## Lattice parameter c, formation energy, density and shear modulus for a set of crystals of the NiAs type

UPET was used to compute the lattice parameter c, formation energy, density and shear modulus of 9 crystals of the NiAs type with PET-MAD-S 1.6. The table collects the results.

```json
[
  {"crystal": "SiC", "c (Å)": 4.7585, "formation energy (eV/atom)": 0.54, "density (g/cm³)": 4.0, "shear modulus (GPa)": 191},
  {"crystal": "HfC", "c (Å)": 5.7694, "formation energy (eV/atom)": -0.57, "density (g/cm³)": 11.9, "shear modulus (GPa)": 115},
  {"crystal": "NbP", "c (Å)": 6.6877, "formation energy (eV/atom)": -1.05, "density (g/cm³)": 6.5, "shear modulus (GPa)": 112},
  {"crystal": "AlAs", "c (Å)": 5.9977, "formation energy (eV/atom)": -0.29, "density (g/cm³)": 4.6, "shear modulus (GPa)": 29},
  {"crystal": "ThBi", "c (Å)": 7.7364, "formation energy (eV/atom)": -0.71, "density (g/cm³)": 10.3, "shear modulus (GPa)": 26},
  {"crystal": "LaBi", "c (Å)": 8.3239, "formation energy (eV/atom)": -1.15, "density (g/cm³)": 7.7, "shear modulus (GPa)": 17},
  {"crystal": "GaAs", "c (Å)": 6.3842, "formation energy (eV/atom)": 0.01, "density (g/cm³)": 6.3, "shear modulus (GPa)": 14},
  {"crystal": "GeSn", "c (Å)": 6.8892, "formation energy (eV/atom)": 0.33, "density (g/cm³)": 6.5, "shear modulus (GPa)": 8},
  {"crystal": "CdTe", "c (Å)": 7.1469, "formation energy (eV/atom)": -0.39, "density (g/cm³)": 7.0, "shear modulus (GPa)": 5}
]
```

There is a clear trend. A larger lattice parameter c tends to come with a lower shear modulus. A few crystals may break it. ThBi and GaAs go against the trend. The lattice parameter c is 7.7364 Å for ThBi and 6.3842 Å for GaAs. But the shear modulus is 26 GPa for ThBi and 14 GPa for GaAs, so it is higher for ThBi. LaBi and GeSn also go against the trend. LaBi has the larger lattice parameter c, 8.3239 Å against 6.8892 Å. Yet its shear modulus is higher, at 17 GPa against 8 GPa.